# Table of basal-plane Drude plasma energy, elastic constant C33, elastic constant C13 and Young's modulus: crystals of space group P6/mmm

The basal-plane Drude plasma energy, elastic constant C33, elastic constant C13 and Young's modulus of 11 crystals of space group P6/mmm were computed in GPAW at the PBEsol level and are listed here.

| crystal | basal-plane Drude plasma energy (eV) | C33 (GPa) | C13 (GPa) | Young's modulus (GPa) |
|---|---|---|---|---|
| TaB2 | 9.0 | 483.5 | 209 | 519.9 |
| NbB2 | 8.4 | 470.6 | 194 | 529.0 |
| MoB2 | 7.9 | 414.3 | 244 | 436.3 |
| Li2Ag | 6.3 | 111.5 | 18 | 40.6 |
| VB2 | 5.8 | 503.7 | 135 | 592.6 |
| YB2 | 5.5 | 352.8 | 87 | 372.4 |
| HfB2 | 4.8 | 474.1 | 135 | 579.8 |
| NbAl2 | 4.6 | 290.4 | 82 | 164.5 |
| Na2Tl | 3.9 | 53.8 | 4 | 19.4 |
| Li2Pt | 3.9 | 256.4 | 41 | 84.4 |
| Ti | 3.2 | 262.9 | 59 | 165.9 |

- The basal-plane Drude plasma energy ranges from 3.2 eV for Ti to 9.0 eV for TaB2.
- Crystals with a higher elastic constant C13 mostly have a higher basal-plane Drude plasma energy as well.
- HfB2 and Li2Ag run against this tendency: HfB2 has the higher elastic constant C13 (135 GPa against 18 GPa), yet its basal-plane Drude plasma energy is lower, 4.8 eV against 6.3 eV.